Table of defect formation energy and maximum atomic spin moment for point defects in crystals that contain oxygen

Calculations with PBE in GPAW 26.7.0 provide the defect formation energy and maximum atomic spin moment of 18 point defects in crystals that contain oxygen, which are given in the table below.

| crystal | crystal structure | defect | defect formation energy (eV) | max. spin moment of an atom (μB) |
|---|---|---|---|---|
| Zr3HfO8 | P-42m | Zr vacancy (site 2 of 2), cell of 23 atoms | 16.0 | 0.415 |
| AlInO3 | R3m | In vacancy, cell of 34 atoms | 7.7 | 0.241 |
| CsAlO2 | Fd-3m | Al interstitial, cell of 33 atoms | 6.1 | 0.133 |
| InNi2SbO6 | R3 | Sb vacancy, cell of 39 atoms | 6.0 | 1.524 |
| MgZn2O3 | Cmc2_1 | Zn vacancy (site 2 of 2), cell of 23 atoms | 5.5 | 0.258 |
| CdSnO3 | C2/m | Cd vacancy, cell of 29 atoms | 5.0 | 0.249 |
| Cd2Sn3O8 | C2/m | Cd-on-Sn antisite (site 2 of 2), cell of 26 atoms | 4.9 | 0.192 |
| Lu2TaNbO8 | P2 | Ta-on-Lu antisite (site 1 of 2), cell of 24 atoms | 4.9 | 0.517 |
| Hf2VAlO8 | I-4 | O vacancy (next to 1 Al), cell of 23 atoms | 3.9 | 0.932 |
| CdAg2O4 | I4_1/amd | Ag vacancy, cell of 27 atoms | 3.8 | 0.318 |
| BiFeO3 | R3c | Bi vacancy, cell of 29 atoms | 3.6 | 3.672 |
| Bi4BrCl3O4 | Amm2 | Bi interstitial, cell of 25 atoms | 3.1 | 0.229 |
| InCuO2 | R-3m | Cu-on-In antisite, −2% biaxial strain in the (0001) plane, cell of 28 atoms | 2.7 | 0.721 |
| NaO | P-62m | Na vacancy (site 2 of 2), cell of 35 atoms | 2.2 | 0.077 |
| ZnCu2O4 | I4_1/amd | Cu-on-Zn antisite, cell of 28 atoms | 2.0 | 0.384 |
| LuVO4 | I4_1/a | H interstitial, cell of 25 atoms | 0.7 | 0.850 |
| NaTiO2 | R-3m | Na-on-Ti antisite, cell of 28 atoms | 0.6 | 0.296 |
| SnSiO4 | C222_1 | H interstitial, cell of 25 atoms | 0.5 | 0.258 |

In this table, the defect formation energy and the maximum atomic spin moment show no clear relation. The maximum atomic spin moment is largest for the Bi vacancy in BiFeO3, at 3.672 μB, and smallest for the Na vacancy in NaO, at 0.077 μB.

The defects are neutral, and their energies refer to atoms exchanged with the pure elements.